For 10 crystals of two elements, the table gives the mean nearest-neighbour distance and Fermi velocity as obtained from r2SCAN-L calculations carried out with VASP 6.6.1. Unlike the other columns, the mean atomic mass needs no calculation. It is fixed by the formula alone.

```
crystal           mean atomic mass (u)  mean nearest-neighbour distance (Å)  mean Fermi velocity (×10⁵ m/s)
Si3Sn (Fm-3m)                     50.7                                 2.88                          12.360
TiPt (Pmma)                      121.5                                 2.75                           3.368
AgRu (CsCl type)                 104.5                                 2.73                           3.318
TaRu (Cmmm)                      141.0                                 2.72                           4.349
FePt (P4/mmm)                    125.5                                 2.70                           5.129
NiPt (P4/mmm)                    126.9                                 2.64                           3.645
VGa (P4/mmm)                      60.3                                 2.64                           3.914
Cu3Pt (I4/mmm)                    96.4                                 2.61                           7.376
TiCu3 (Fm-3m)                     59.6                                 2.56                           3.248
WN (WC type)                      98.9                                 2.20                           6.797
```

The highest Fermi velocity in the table belongs to Si3Sn (12.360 ×10⁵ m/s), the lowest to TiCu3 (3.248 ×10⁵ m/s). If the crystals are sorted by mean atomic mass, their Fermi velocity shows no clear pattern.